Calculated electronic permittivity and minimum optical phonon frequency of crystals of space group P4mm that contain oxygen

The following table gives calculated values for 12 crystals of space group P4mm that contain oxygen. The electronic permittivity and minimum optical phonon frequency were computed with PBEsol, and all runs were performed with VASP 6.6.1.

```
crystal     electronic relative permittivity  min. optical phonon at Γ (cm⁻¹)
MgTiO3                                   4.2                             86.0
MgHfO3                                   3.9                             68.6
SrTi2GeO6                                5.4                             64.2
SrZrO3                                   4.6                             61.5
Mg2HfTiO6                                4.0                             58.1
Ti2GePbO6                                6.3                             14.1
SnPbO3                                   5.9                            −63.2
ZrTiSn2O6                                7.0                            −66.7
BaCaTi2O6                                6.2                            −93.5
SrCaTiSnO6                               5.0                           −103.4
TiGeO3                                   6.4                           −112.6
ZrTiGe2O6                                6.2                           −187.6
```

In general, the higher the minimum optical phonon frequency, the lower the electronic permittivity, with some exceptions. This does not hold for Ti2GePbO6 and SrCaTiSnO6. The minimum optical phonon frequency is 14.1 cm⁻¹ for Ti2GePbO6 and −103.4 cm⁻¹ for SrCaTiSnO6, while the electronic permittivity is 6.3 and 5.0, so the electronic permittivity of Ti2GePbO6 is higher.

The values of electronic permittivity are bounded by those of ZrTiSn2O6 and MgHfO3, at 7.0 and 3.9 respectively. Averaged over the 3 crystals that contain magnesium, the electronic permittivity is 4.0. For the remaining crystals the mean is 5.9.

Negative values appear in the phonon frequency table as a way of recording imaginary frequencies. A structure with such modes cannot be regarded as stable in this form. Calculations of this type do not indicate whether each of these crystals can be synthesised. Some are known only on paper.